Here 17 crystals of two elements appear with their density of states near the Fermi level and mean nearest-neighbour distance, each computed with PBEsol using GPAW 26.7.0.

```
crystal           DOS within 0.2 eV of the Fermi level (states/eV per atom)  mean nearest-neighbour distance (Å)
GeC (Pmma)                                                             0.18                                 1.91
RhGe (P2_13)                                                           0.27                                 2.45
TiN (NiAs type)                                                        0.35                                 2.11
NaHg (Cmcm)                                                            0.37                                 3.06
Al6Ag (C2/m)                                                           0.37                                 2.76
Mg5In3 (P3m1)                                                          0.43                                 3.12
AlSb (I4_1/amd)                                                        0.52                                 2.87
WS3 (Imma)                                                             0.55                                 2.30
CaMg3 (Fm-3m)                                                          0.56                                 3.21
Ti2Cu (I4/mmm)                                                         0.59                                 2.67
V3Cr5 (P4/mmm)                                                         0.61                                 2.46
CoBi (NiAs type)                                                       0.82                                 2.63
LaZn2 (P6/mmm)                                                         0.82                                 2.83
AgMo7 (Im-3m)                                                          0.89                                 2.72
LuTe (WC type)                                                         0.97                                 3.01
Ru8W (I4/mmm)                                                          1.10                                 2.66
CoRu (Cmmm)                                                            1.60                                 2.51
```

CaMg3 has the largest mean nearest-neighbour distance in the table, 3.21 Å, and GeC the smallest, 1.91 Å. Across these crystals, the mean nearest-neighbour distance does not follow the density of states near the Fermi level in any clear way. The density of states near the Fermi level barely separates WS3 (0.55 states/eV per atom) from CaMg3 (0.56 states/eV per atom), while the mean nearest-neighbour distance does: 2.30 Å against 3.21 Å.